## Crystals of space group I-4: formation energy and band gap

The formation energy and band gap listed here for 20 crystals of space group I-4 are calculated values (PBE, GPAW 26.7.0). The mean atomic mass is taken from the formula, not computed.

```
crystal     formation energy (eV/atom)  mean atomic mass (u)  band gap (eV)
TaMoSb2O8                      -1.7664                  54.0            0.0
AlGaHg2S4                      -0.4033                  78.3            0.0
MgAu2SnS4                      -0.4131                  83.1            0.0
GaTlCu2S4                      -0.4054                  66.2            0.0
AlIn4As5                       -0.2955                  86.1            0.0
TaOsAs2O8                      -1.2144                  54.1            0.0
MgCu2GeTe4                     -0.2742                  91.8            0.0
MgCu2SnTe4                     -0.3167                  97.6            0.0
MgCu2PbTe4                     -0.2792                 108.6            0.0
BaSrSnPbO6                     -1.9243                  64.7            0.5
InAgMo2O8                      -1.5948                  45.2            0.9
MgHfCu2Te4                     -0.4202                 105.0            1.0
ZnCdBi4S8                      -0.4089                  90.7            1.2
SiGeSn2O8                      -1.7242                  38.8            1.3
Ga2CdSe4                       -0.6307                  81.1            1.3
Cr2AgBiO8                      -1.4241                  45.7            1.3
Al5AsP4                        -0.6041                  33.4            1.6
Zr2SiPbO8                      -2.5315                  45.5            2.0
Zr2HfTiO8                      -3.3116                  44.7            3.4
SrCaW2O8                       -2.6525                  51.9            4.2
```

MgCu2GeTe4 has the highest formation energy in the table (-0.2742 eV/atom), and Zr2HfTiO8 has the lowest formation energy (-3.3116 eV/atom). Sorting by formation energy roughly sorts by mean atomic mass as well, with higher mean atomic masses mostly among crystals of higher formation energy. The tendency fails for Al5AsP4 compared with BaSrSnPbO6. Its formation energy is higher (-0.6041 eV/atom against -1.9243 eV/atom), but its mean atomic mass is lower (33.4 u against 64.7 u). The 9 crystals that contain oxygen have a mean formation energy of -2.0160 eV/atom, the others one of -0.4047 eV/atom.